Table of volume per atom, density and formation energy for crystals that contain selenium

Listed are 8 crystals that contain selenium. For each, volume per atom, density and formation energy were calculated with PBEsol, using VASP 6.6.1.

\begin{tabular}{lrrrr}
\hline
crystal & structure & volume per atom (Å³) & density (g/cm³) & formation energy (eV/atom) \\
\hline
ZnCd3SeS3 & P1 & 24.09 & 5.0 & -0.6283 \\
Mg2Pb2SeS3 & P3m1 & 28.70 & 4.6 & -0.8114 \\
Ta4InTe4Se4 & F-43m & 25.57 & 8.3 & -0.5474 \\
Hg8Te3SeS4 & Cmm2 & 25.44 & 9.0 & 0.1328 \\
Zn3Sn2Se4S & Cm & 21.39 & 6.1 & -0.3987 \\
Zn4Se3S & P-43m & 21.58 & 5.1 & -0.6957 \\
ZrSn3Se8 & R-3m & 26.18 & 5.7 & -0.5376 \\
Li2TaNbSe6 & P4/m & 22.33 & 5.7 & -0.6791 \\
\hline
\end{tabular}

A higher density mostly goes with a higher formation energy. Ta4InTe4Se4 and Zn3Sn2Se4S do not follow this tendency. The density of Ta4InTe4Se4 is higher (8.3 g/cm³ vs. 6.1 g/cm³), yet its formation energy is lower than that of Zn3Sn2Se4S (-0.5474 eV/atom vs. -0.3987 eV/atom). The largest value of formation energy belongs to Hg8Te3SeS4 (0.1328 eV/atom), the smallest to Mg2Pb2SeS3 (-0.8114 eV/atom).